Calculated band gaps of crystals of space group P-1

Given below are band gaps of 11 crystals of space group P-1, as calculated with PBE using CP2K. The mean atomic mass is given by the chemical formula alone and was not calculated.

| crystal | mean atomic mass (u) | band gap (eV) |
|---|---|---|
| Ta2NbWSe8 | 106 | 0.000 |
| ZrHfSn2O8 | 53 | 2.159 |
| CuWO4 | 52 | 1.228 |
| TiAl12WMo2 | 47 | 0.000 |
| K4SnO4 | 38 | 2.350 |
| MnCuO2 | 38 | 0.805 |
| Ba3Sn2B6O16 | 36 | 2.751 |
| Sc8GaInN10 | 34 | 0.610 |
| CaAl2Ga2O7 | 29 | 3.083 |
| Li8WSnO8 | 27 | 2.170 |
| Li9Al4 | 13 | 0.000 |

No clear relation between the band gap and the mean atomic mass is seen in this table. Averaged over the 7 crystals that contain oxygen, the band gap is 2.078 eV. Over the remaining crystals it is 0.152 eV. Calculations of this kind do not show whether all of these crystals can be made. Some exist only on paper.